Calculated band gaps of crystals that contain sulfur

The data set covers 11 crystals that contain sulfur. Their band gaps are computed values, from r2SCAN calculations run in GPAW. The crystal structures had been relaxed beforehand with PBEsol, not with the method used for these calculations. The column giving mean atomic mass is obtained from each formula and is not an outcome of the calculations.

```
crystal     structure  band gap (eV)  mean atomic mass (u)
LaS         rock salt            0.0                    85
PbS         NiAs type            0.0                   120
FeS2             Pnnm            1.2                    40
Zr2SiGeS2       P-4m2            0.0                    58
NbCu3Se2S2       Cmm2            1.6                    63
TaCu3S4         P-43m            2.1                    62
NaBiS2       I4_1/amd            1.0                    74
Zn4TeSeS2        P3m1            0.8                    67
TiAg4Se2S2    P-42_1m            1.4                    78
ZnInPS            R3m            1.2                    61
CuInS2            R3m            0.5                    61
```

Within this table, band gap and mean atomic mass show no clear relationship. Averaged over the 3 entries that contain copper, the band gap is 1.4 eV, compared with 0.7 eV for the rest.